## Crystals of space group P4/mmm that contain platinum: calculated mean nearest-neighbour distance and density

The table lists the mean nearest-neighbour distance and density of 11 crystals of space group P4/mmm that contain platinum, which we calculate with PET-OMAD-S in UPET. The column of mean atomic masses needs no calculation, since the formula fixes it.

| crystal | mean nearest-neighbour distance (Å) | mean atomic mass (u) | density (g/cm³) |
|---|---|---|---|
| HgPtTeSe | 2.792 | 151 | 11.5 |
| CdPtTeSe | 2.780 | 129 | 9.8 |
| PtWMo2 | 2.771 | 143 | 15.6 |
| AgPt | 2.756 | 151 | 16.1 |
| PtGeTeSe | 2.747 | 119 | 9.5 |
| Ta2Al5Pt | 2.713 | 86 | 9.1 |
| Ti2PtW | 2.705 | 119 | 12.9 |
| PtMo | 2.694 | 146 | 16.3 |
| ZnPtTeSe | 2.678 | 117 | 9.7 |
| NiCu4Ag2Pt | 2.555 | 90 | 11.6 |
| NiCu9Pt2 | 2.530 | 85 | 11.9 |

The mean nearest-neighbour distance is largest for HgPtTeSe, at 2.792 Å, and smallest for NiCu9Pt2, at 2.530 Å. As a tendency, the table pairs a larger mean nearest-neighbour distance with a higher mean atomic mass. The tendency does not hold for PtGeTeSe and PtMo. Although PtGeTeSe has the larger mean nearest-neighbour distance of the two, 2.747 Å against 2.694 Å, its mean atomic mass of 119 u is lower than the 146 u of PtMo. A close match in mean nearest-neighbour distance (2.713 Å for Ta2Al5Pt, 2.705 Å for Ti2PtW) does not carry over to the mean atomic mass, which is 86 u for Ta2Al5Pt and 119 u for Ti2PtW. The series ZnPtTeSe 2.678 Å, CdPtTeSe 2.780 Å, HgPtTeSe 2.792 Å replaces one element by the next one down the group, and each step raises the mean nearest-neighbour distance.